The table below lists the Debye temperature, Young's modulus, bulk modulus and volume per atom of 11 crystals of space group P2/m that contain palladium, all calculated with PET-OMat-S in UPET.

\begin{tabular}{lrrrr}
\hline
crystal & elastic Debye temperature (K) & Young's modulus (GPa) & bulk modulus (GPa) & volume per atom (Å³) \\
\hline
ZrPdTe2S2 & 205.96 & 48.4 & 34.46 & 24.233 \\
TiPdTe2S2 & 217.10 & 49.6 & 32.92 & 23.119 \\
VPdTe2S2 & 222.81 & 52.7 & 33.25 & 22.499 \\
In6CoCu2Pd3 & 258.16 & 96.6 & 88.77 & 19.797 \\
NiPdRu2Si8 & 346.99 & 98.2 & 149.97 & 15.006 \\
CoPdRu2Si8 & 360.06 & 105.7 & 152.84 & 14.909 \\
Fe2CoPd & 363.69 & 156.7 & 162.42 & 12.610 \\
FeCoPd2 & 363.44 & 178.5 & 163.28 & 13.617 \\
CoNiPd2 & 376.34 & 193.2 & 165.11 & 13.311 \\
Fe2Co2NiPd3 & 398.36 & 196.8 & 141.35 & 12.973 \\
FeNiPd2 & 411.59 & 217.7 & 121.08 & 12.990 \\
\hline
\end{tabular}

The highest bulk modulus here belongs to CoNiPd2, at 165.11 GPa. The lowest bulk modulus belongs to TiPdTe2S2, at 32.92 GPa. The bulk modulus and the volume per atom tend to move in opposite directions here. Where the bulk modulus is higher, the volume per atom is usually smaller. One exception is CoPdRu2Si8 compared with FeNiPd2: the bulk modulus of CoPdRu2Si8 is higher (152.84 GPa against 121.08 GPa), but its volume per atom is larger, at 14.909 Å³ against 12.990 Å³. A further case is FeCoPd2 versus Fe2Co2NiPd3: with 163.28 GPa against 141.35 GPa, FeCoPd2 has a higher bulk modulus, but with 13.617 Å³ against 12.973 Å³, its volume per atom is larger. The 3 crystals that contain sulfur have a mean bulk modulus of 33.54 GPa. The rest come to 143.10 GPa.